Results for crystals that contain aluminium: Fermi velocity, maximum atomic spin moment and Drude plasma energy

Below are 6 crystals that contain aluminium. Their Fermi velocity, maximum atomic spin moment and Drude plasma energy come from PBE calculations run in VASP 6.6.1.

| crystal | mean Fermi velocity (×10⁵ m/s) | max. spin moment of an atom (μB) | Drude plasma energy (eV) |
|---|---|---|---|
| AlCo3 (P-3m1) | 2.48 | 1.7 | 5.187 |
| AlCoNiIr (F-43m) | 2.55 | 1.3 | 4.414 |
| AlCoCu2 (R3m) | 3.29 | 1.2 | 5.132 |
| Mn2AlW (Heusler) | 2.31 | 0.6 | 3.083 |
| Al3Co (P-3m1) | 4.24 | 0.5 | 5.841 |
| TiAl2Cu (Imm2) | 3.25 | 0.1 | 4.675 |

No crystal here has a Fermi velocity above that of Al3Co, which is 4.24 ×10⁵ m/s, and none has one below that of Mn2AlW, which is 2.31 ×10⁵ m/s. The Fermi velocity and the Drude plasma energy tend to go together. A higher Fermi velocity usually comes with a higher Drude plasma energy. Compare TiAl2Cu and AlCo3: the Fermi velocity is 3.25 ×10⁵ m/s for TiAl2Cu and 2.48 ×10⁵ m/s for AlCo3, while the Drude plasma energy is 4.675 eV and 5.187 eV. So here the higher Fermi velocity goes with the lower Drude plasma energy.